Scope: 12 sulfur-doped crystals that contain selenium. Quantities: change in volume per atom, gap between filled and empty levels and distance to the site's neighbours. Method: PBE+D3(BJ), run in VASP 6.6.1.

\begin{tabular}{lrrrrr}
\hline
crystal & crystal structure & defect & change in volume (\%) & gap between filled and empty levels (eV) & mean distance to neighbours (Å) \\
\hline
Sb3TeSe2 & P-3m1 & S-doped, cell of 48 atoms & -0.93 & 0.108 & 3.002 \\
Mo2TeSe3 & P3m1 & S-doped, cell of 24 atoms & -0.77 & 0.591 & 2.416 \\
MoTeSe & P6\_3mc & S-doped, cell of 24 atoms & -0.78 & 0.526 & 2.415 \\
WMo2Se6 & Cm & S-doped, cell of 27 atoms & -0.63 & 0.784 & 2.408 \\
Bi3Sb3Te5Se4 & Cm & S-doped, cell of 30 atoms & -0.56 & 0.074 & 3.020 \\
Ga4TeSe3 & P3m1 & S-doped, cell of 32 atoms & -0.70 & 0.583 & 2.397 \\
GaInTeSe & P-6m2 & S-doped, cell of 32 atoms & -1.55 & 0.000 & 2.537 \\
Bi6TeSe5 & P3m1 & S-doped, cell of 36 atoms & -0.42 & 0.000 & 2.759 \\
Hg3AsSe4I & P6\_3mc & S-doped, cell of 36 atoms & -0.42 & 1.154 & 2.505 \\
WMoTeSe3 & P3m1 & S-doped, cell of 24 atoms & -0.69 & 0.629 & 2.421 \\
HfSnSe4 & P-3m1 & S-doped, cell of 24 atoms & -0.60 & 0.304 & 2.550 \\
ZrHfSe4 & P-3m1 & S-doped, cell of 36 atoms & -0.42 & 0.128 & 2.539 \\
\hline
\end{tabular}

Most crystals with a larger gap between filled and empty levels show a smaller distance to the site's neighbours. The tendency does not hold for S-doped Hg3AsSe4I and S-doped Ga4TeSe3. Although S-doped Hg3AsSe4I has the larger gap between filled and empty levels, 1.154 eV against 0.583 eV, its distance to the site's neighbours of 2.505 Å is larger than the 2.397 Å of S-doped Ga4TeSe3. Mean gap between filled and empty levels: 0.633 eV for the 4 crystals that contain molybdenum, 0.294 eV for the rest.